Computed defect formation energy, gap between filled and empty levels, outward shift of the neighbours and maximum atomic spin moment of point defects in crystals that contain hydrogen

The table below collects the defect formation energy, gap between filled and empty levels, outward shift of the neighbours and maximum atomic spin moment of 9 point defects in crystals that contain hydrogen, all of which were calculated at the r2SCAN level with VASP.

| crystal | crystal structure | defect | defect formation energy (eV) | gap between filled and empty levels (eV) | mean outward shift of neighbours (Å) | max. spin moment of an atom (μB) |
|---|---|---|---|---|---|---|
| NaHS | P2_1/m | H vacancy, cell of 35 atoms | 1.518 | 0.70 | −0.04 | 0.491 |
| MgH2 | Pbcn | H vacancy, cell of 23 atoms | 1.453 | 0.78 | 0.01 | 0.045 |
| SrHBr | P4/nmm | H vacancy, cell of 23 atoms | 1.440 | 1.28 | 0.03 | 0.046 |
| CsCaH3 | cubic perovskite | Ca vacancy, cell of 39 atoms | 7.670 | 0.00 | 0.10 | 0.128 |
| Li2PtH4 | I4/mmm | Li vacancy, cell of 27 atoms | 4.094 | 0.00 | 0.11 | 0.179 |
| PbHBrO | Pnma | Pb-on-Br antisite, cell of 32 atoms | 4.328 | 0.51 | 0.11 | 0.725 |
| CsKHCl | P4mm | Cs vacancy, cell of 31 atoms | 3.240 | 0.00 | 0.20 | 0.068 |
| RbH | rock salt | Rb vacancy, cell of 31 atoms | 2.724 | 0.00 | 0.21 | 0.045 |
| AgHF2 | R-3m | H vacancy, cell of 31 atoms | 2.231 | 0.00 | 0.48 | 0.119 |

The outward shift of the neighbours spans the range from −0.04 Å for the H vacancy in NaHS to 0.48 Å for the H vacancy in AgHF2. The data suggest that the gap between filled and empty levels is generally smaller in crystals whose outward shift of the neighbours is larger. A counterexample is provided by the H vacancy in SrHBr, whose outward shift of the neighbours is larger than that of the H vacancy in NaHS (0.03 Å against −0.04 Å) while its gap between filled and empty levels is larger (1.28 eV against 0.70 eV).

The defect energies are for neutral defects, with atoms exchanged with the pure elements.